# Product of resistivity and mean free path and volume per atom of crystals of space group R3m

This table holds calculated product of resistivity and mean free path and volume per atom for 9 crystals of space group R3m. The method was PBEsol, run in the unnamed code.

| crystal | resistivity × mean free path (×10⁻¹⁶ Ω m²) | volume per atom (Å³) |
|---|---|---|
| NbWC | 8.068 | 13.00 |
| ZrVC | 9.101 | 13.52 |
| Ta2AlC | 13.194 | 14.12 |
| TiTaC2 | 13.600 | 13.31 |
| WGeC2 | 15.416 | 12.39 |
| Ti2AlC | 18.308 | 13.62 |
| MoSiC2 | 18.789 | 11.47 |
| MoGeC2 | 19.832 | 12.34 |
| ZrAs | 50.043 | 19.86 |

The volume per atom says little about the product of resistivity and mean free path here. The two do not follow each other in any clear way. Of all the crystals here, ZrAs has the largest volume per atom: 19.86 Å³. At the other end sits MoSiC2, with 11.47 Å³.